## Point defects in crystals that contain cobalt and their calculated distance to the site's neighbours and change in volume per atom

Listed in this table are 7 point defects in crystals that contain cobalt, together with their distance to the site's neighbours and change in volume per atom. All values were calculated with SevenNet-l3i5 using SevenNet.

| crystal | crystal structure | defect | mean distance to neighbours (Å) | change in volume (%) |
|---|---|---|---|---|
| NbCo3 | P4/mmm | 4.17% Pt, −2% biaxial strain in the (001) plane | 2.63 | 0.8 |
| CoNiCu | P3m1 | 11.1% Li | 2.53 | -0.5 |
| MnCo4Ni3 | P-4m2 | 8.33% Cu | 2.52 | 0.1 |
| MnGaCo2 | Heusler | Fe-doped, cell of 32 atoms | 2.50 | 0.3 |
| CoSi2 | R-3m | Al-doped, −2.25% biaxial strain in the (111) plane, cell of 24 atoms | 2.48 | 2.8 |
| FeCo5 | Cm | 3.33% Ru | 2.48 | 1.1 |
| Co2NiSi6 | P-3m1 | 16.7% As | 2.37 | 3.2 |

Of the crystals in the table, Co2NiSi6 with 16.7% As has the largest change in volume per atom, at 3.2 %, and CoNiCu with 11.1% Li the smallest, at -0.5 %. Crystals with a larger distance to the site's neighbours tend, on the whole, to have a smaller change in volume per atom. The tendency does not hold for NbCo3 with 4.17% Pt and MnCo4Ni3 with 8.33% Cu. With a distance to the site's neighbours of 2.63 Å, NbCo3 with 4.17% Pt lies above MnCo4Ni3 with 8.33% Cu at 2.52 Å, yet the change in volume per atom of NbCo3 with 4.17% Pt is larger, with 0.8 % against 0.1 %.